Calculations with PBEsol in VASP 6.6.1 were performed for 9 crystals with the half-Heusler structure, and the resulting Poisson's ratio and maximum zone-centre phonon frequency without LO shift are collected in the table below.

| crystal | Poisson's ratio | max. phonon at Γ, no LO shift (cm⁻¹) |
|---|---|---|
| PtRhSi | 0.338 | 363.94 |
| ZnAlCo | 0.371 | 301.68 |
| NbRhSi | 0.323 | 294.48 |
| ZnAlAu | 0.424 | 234.71 |
| ZnCuP | 0.351 | 222.53 |
| TaInPt | 0.324 | 187.93 |
| HfGaAu | 0.321 | 176.11 |
| YZnPb | 0.370 | 175.03 |
| InNiBi | 0.346 | 145.40 |

The highest Poisson's ratio in the table is found for ZnAlAu (0.424), the lowest for HfGaAu (0.321). No consistent connection is found between the maximum zone-centre phonon frequency without LO shift and the Poisson's ratio of the crystals listed. For the 4 crystals that contain zinc, the mean Poisson's ratio is 0.379. For the remaining crystals it is 0.330.